Comparison of bulk modulus and lattice parameter a across crystals of space group Pm-3n

The following values of bulk modulus and lattice parameter a were computed for 10 crystals of space group Pm-3n. All calculations were performed with r2SCAN in the unnamed plane-wave code.

```
crystal  bulk modulus (GPa)  a (Å)
Ta3Sn                 191.0   5.29
AlW3                  267.8   4.97
Cr3Si                 268.5   4.48
Ta3Si                 207.9   5.10
Mo3Ge                 252.6   4.93
Hf3Ge                 119.9   5.42
Ta3Ge                 200.7   5.15
Zr3Al                 100.8   5.54
Nb3Sb                 180.4   5.28
Nb3Bi                 167.9   5.35
```

The bulk modulus and the lattice parameter a are seen to move in opposite directions in most cases, so that crystals with a higher bulk modulus tend to show a smaller lattice parameter a. The trend does not hold for Ta3Sn and Nb3Sb: although Ta3Sn has the higher bulk modulus of the two (191.0 GPa against 180.4 GPa), its lattice parameter a of 5.29 Å is larger than the 5.28 Å of Nb3Sb. Of the crystals listed, Zr3Al has the largest lattice parameter a (5.54 Å), while Cr3Si has the smallest lattice parameter a (4.48 Å).